## Debye temperature, maximum zone-centre phonon frequency without LO shift and estimated Vickers hardness of crystals of space group I-4m2 that contain phosphorus

We calculate the Debye temperature, maximum zone-centre phonon frequency without LO shift and estimated Vickers hardness of 14 crystals of space group I-4m2 that contain phosphorus with PET-MAD-S 1.6 in UPET, and the following table reports the results.

| crystal | elastic Debye temperature (K) | max. phonon at Γ, no LO shift (cm⁻¹) | estimated Vickers hardness (GPa) |
|---|---|---|---|
| AlGa2As2P | 367.54 | 386.2 | 6 |
| Ga2InAsP2 | 333.99 | 344.1 | 6 |
| Al3AsP2 | 475.49 | 444.4 | 7 |
| In3Sb2P | 218.68 | 274.6 | 4 |
| Al2InAs2P | 348.22 | 402.0 | 6 |
| Al3As2P | 422.86 | 428.4 | 6 |
| GaB2P3 | 731.98 | 738.6 | 16 |
| AlB2PN2 | 1106.59 | 946.5 | 24 |
| Ga5As4P | 337.80 | 348.9 | 6 |
| B3PN2 | 1324.98 | 1051.2 | 32 |
| Al2GaAsP2 | 436.40 | 444.6 | 7 |
| In5As4P | 235.65 | 301.5 | 4 |
| AlIn2As2P | 288.91 | 360.6 | 5 |
| Al5As4P | 405.52 | 440.8 | 6 |

For the maximum zone-centre phonon frequency without LO shift, B3PN2 marks the upper end of the table at 1051.2 cm⁻¹, and In3Sb2P marks the lower end at 274.6 cm⁻¹. Crystals with a higher Debye temperature mostly have a higher maximum zone-centre phonon frequency without LO shift as well. Compare AlGa2As2P with Al2InAs2P. The Debye temperature of AlGa2As2P is higher (367.54 K against 348.22 K), while its maximum zone-centre phonon frequency without LO shift is lower (386.2 cm⁻¹ against 402.0 cm⁻¹). We see a steady fall in the maximum zone-centre phonon frequency without LO shift when a single element moves down its group: Al5As4P 440.8 cm⁻¹, Ga5As4P 348.9 cm⁻¹, In5As4P 301.5 cm⁻¹. The 3 crystals that contain boron have a mean maximum zone-centre phonon frequency without LO shift of 912.1 cm⁻¹, the others one of 379.6 cm⁻¹.